I calculated the minimum direct gap and volume per atom for 6 crystals of four elements with WC, using Quantum ESPRESSO 7.5, and list the results below. Note on the table: the mean atomic mass is taken from the formula and is not a calculated quantity. Calculations of this kind do not show whether all of these crystals can be made, and some of them exist only on paper.

```
crystal            minimum direct gap (eV)  mean atomic mass (u)  volume per atom (Å³)
KLiMgTe2 (I-4m2)                       2.3                  65.1                30.239
MgZn2Cd3O6 (P31m)                      0.2                  49.0                13.937
LaYMgO4 (I4mm)                         2.8                  45.2                12.631
Na2TaNbO6 (R-3)                        2.3                  41.6                11.932
LaYAl2O6 (R32)                         4.6                  37.8                10.530
MgAl4CdO8 (F-43m)                      3.5                  26.6                10.103
```

- LaYAl2O6 has the largest minimum direct gap in the table, at 4.6 eV, and MgZn2Cd3O6 the smallest, at 0.2 eV.
- I see a general tendency for the volume per atom to decrease as the minimum direct gap increases.
- The tendency does not hold for KLiMgTe2 and MgZn2Cd3O6. Although KLiMgTe2 has the larger minimum direct gap, 2.3 eV compared with 0.2 eV, its volume per atom of 30.239 Å³ is larger than the 13.937 Å³ of MgZn2Cd3O6.